Below are 6 films that contain copper with their density of states near the Fermi level and work function. All values were calculated with PBEsol in SIESTA. These calculations start from structures relaxed earlier with LDA.

| crystal | crystal structure | film | DOS within 0.2 eV of the Fermi level (states/eV per atom) | work function (eV) |
|---|---|---|---|---|
| Ni3CuPt2(001) | P2/m | 6.2 Å | 2.268 | 5.401 |
| NiCu(10-10) | R-3m | 4.2 Å | 1.331 | 4.901 |
| Ti2CoCu(010) | P2_1/m | 9.0 Å | 0.983 | 3.198 |
| Cu3Pt(100) | P2/m | 8.4 Å | 0.466 | 4.785 |
| Al4CuRh(100) | I422 | 11.9 Å | 0.448 | 4.108 |
| SrCuAgSi(11-20) | R3m | 6.3 Å | 0.442 | 1.867 |

- Ni3CuPt2(001) has the highest density of states near the Fermi level in the table, at 2.268 states/eV per atom, and SrCuAgSi(11-20) the lowest, at 0.442 states/eV per atom.
- Broadly, the larger the work function, the higher the density of states near the Fermi level, though the rule is not strict.
- Take Cu3Pt(100) and Ti2CoCu(010), which do not fit: the work function of Cu3Pt(100) is larger (4.785 eV, against 3.198 eV for Ti2CoCu(010)), whilst its density of states near the Fermi level is lower (0.466 states/eV per atom, against 0.983 states/eV per atom).